## Elastic constant C33 and volume per atom of selected crystals that contain sulfur

The following table summarizes calculated elastic constant C33 and volume per atom for 17 crystals that contain sulfur. The calculations employed WC as implemented in SIESTA 5.4.2.

| crystal | structure | C33 (GPa) | volume per atom (Å³) |
|---|---|---|---|
| ZnHgS2 | P6_3mc | 117 | 22.5 |
| ZnSnS2 | R-3m | 117 | 19.8 |
| Sn3Te2S | P-3m1 | 72 | 29.0 |
| Zn3Cd2Se2S3 | R3m | 111 | 23.1 |
| SrS2 | I4/mcm | 96 | 23.3 |
| CdS | wurtzite | 105 | 24.5 |
| HgPbS2 | P3m1 | 77 | 29.5 |
| In2S3 | R-3c | 105 | 22.4 |
| Hg3TeS2 | I-4m2 | 64 | 28.6 |
| Sn2SeS3 | R-3m | 84 | 24.3 |
| Zn3CdS4 | P3m1 | 149 | 20.4 |
| Mg3SO2 | P-3m1 | 241 | 12.1 |
| ZnCu2SiS4 | I-4 | 126 | 17.7 |
| GeS2 | P3_121 | 98 | 22.7 |
| Al2S3 | R-3c | 182 | 17.4 |
| InAgS2 | I-42d | 76 | 24.2 |
| Zn3CdSeS3 | P3m1 | 122 | 21.6 |

- The elastic constant C33 ranges from 64 GPa for Hg3TeS2 to 241 GPa for Mg3SO2.
- The volume per atom generally runs counter to the elastic constant C33, being smaller in crystals whose elastic constant C33 is higher.
- A counterexample is given by CdS and SrS2. With an elastic constant C33 of 105 GPa, CdS exceeds SrS2 (96 GPa) in this respect, but its volume per atom, 24.5 Å³, is larger than the 23.3 Å³ found for SrS2.